# Table of band gap, ionisation energy and electron affinity for films that contain indium

This table gives band gap, ionisation energy and electron affinity for 10 films that contain indium. The values are not measured. They were calculated with HSEsol, using the unnamed plane-wave code. Before these calculations, the structures had been relaxed with PBEsol, which is a different method.

| crystal | crystal structure | film | band gap (eV) | ionisation energy (eV) | electron affinity (eV) |
|---|---|---|---|---|---|
| AlInCu2O4(10-10) | P-3m1 | 13.3 Å | 1.612 | 5.638 | 4.026 |
| Ga4InAs5(11-20) | R3m | 8.1 Å | 1.567 | 5.376 | 3.809 |
| Ga2InAs3(100) | Imm2 | 6.1 Å | 0.795 | 5.364 | 4.569 |
| Sc4InN5(100) | C2/m | 18.4 Å | 0.494 | 3.688 | 3.194 |
| AlInSbAs(11-20) | P3m1 | 10.8 Å | 1.521 | 5.388 | 3.867 |
| InAgO2(11-20) | R-3m | 8.2 Å | 1.656 | 5.782 | 4.126 |
| Al2GaInN4(100) | I-4 | 6.8 Å | 0.874 | 5.333 | 4.459 |
| Al3InSb3As(11-20) | R3m | 4.3 Å | 1.363 | 4.625 | 3.263 |
| InN(10-10) | wurtzite | 9.2 Å | 0.999 | 5.677 | 4.678 |
| In2TlP3(11-20) | P3m1 | 8.4 Å | 1.571 | 5.563 | 3.993 |

The largest band gap in the table belongs to InAgO2(11-20) (1.656 eV), and the smallest to Sc4InN5(100) (0.494 eV). In general, the band gap is larger where the ionisation energy is higher, although there are exceptions. InN(10-10) and Ga4InAs5(11-20) do not follow this tendency. InN(10-10) has the higher ionisation energy (5.677 eV against 5.376 eV), but its band gap is smaller (0.999 eV against 1.567 eV).